The following 11 crystals of two elements were calculated with LDA in Quantum ESPRESSO 7.5. The table gives their densities of states near the Fermi level. The crystal structures were relaxed with r2SCAN before these calculations. No calculation is needed for the mean atomic mass, which is fixed by the formula.

| crystal | DOS within 0.2 eV of the Fermi level (states/eV per atom) | mean atomic mass (u) |
|---|---|---|
| Ta3W2 (I4/mmm) | 0.87 | 182.11 |
| TaPd2 (Immm) | 0.59 | 131.26 |
| MnIn2 (P4/mmm) | 0.88 | 94.86 |
| Cu4Pt (R-3m) | 0.34 | 89.85 |
| HfTi3 (P6_3/mmc) | 1.22 | 80.52 |
| OsO2 (rutile) | 0.53 | 74.08 |
| CuSe (zinc blende) | 0.80 | 71.26 |
| Mo2N (R-3m) | 0.58 | 68.64 |
| TiNi3 (Cu3Au type) | 0.52 | 55.99 |
| MoSi2 (I4/mmm) | 0.08 | 50.71 |
| NiSi (P2_13) | 0.33 | 43.39 |

The density of states near the Fermi level ranges from 0.08 states/eV per atom for MoSi2 to 1.22 states/eV per atom for HfTi3. There is a positive tendency: where the mean atomic mass is higher, the density of states near the Fermi level is usually higher. The tendency does not hold for TaPd2 and HfTi3. Although TaPd2 has a higher mean atomic mass (131.26 u against 80.52 u), its density of states near the Fermi level is lower (0.59 states/eV per atom against 1.22 states/eV per atom). Likewise, Cu4Pt has a higher mean atomic mass than CuSe (89.85 u and 71.26 u), while its density of states near the Fermi level of 0.34 states/eV per atom is lower than the 0.80 states/eV per atom found for CuSe.